Using PBE in the unnamed code, we calculated the volume per atom, density and band gap of 10 crystals of space group I-4m2 that contain oxygen, and the results are listed below.

```
crystal   volume per atom (Å³)  density (g/cm³)  band gap (eV)
Mg2ZnO3                   12.3              3.7           2.24
MgZn2O3                   12.3              4.6           1.39
Bi2Te2O                   39.5              5.8           0.00
Zn2Cd3O5                  14.9              6.1           0.00
Zn5S3O2                   16.6              4.5           0.84
NiGe3O4                   22.5              3.1           0.59
La2NbO5                   14.3              6.6           0.00
TaNbO                     17.8              9.0           0.00
Zn3S2O                    17.2              4.5           1.11
La2O3                     17.2              6.3           0.00
```

Crystals with a higher density tend to have a smaller band gap, though there are exceptions. Counterexample: MgZn2O3, density 4.6 g/cm³, band gap 1.39 eV, against NiGe3O4, density 3.1 g/cm³, band gap 0.59 eV. The density is higher for MgZn2O3, the band gap larger. A mean band gap of 1.12 eV applies to the 5 crystals that contain zinc, against 0.12 eV for all other entries.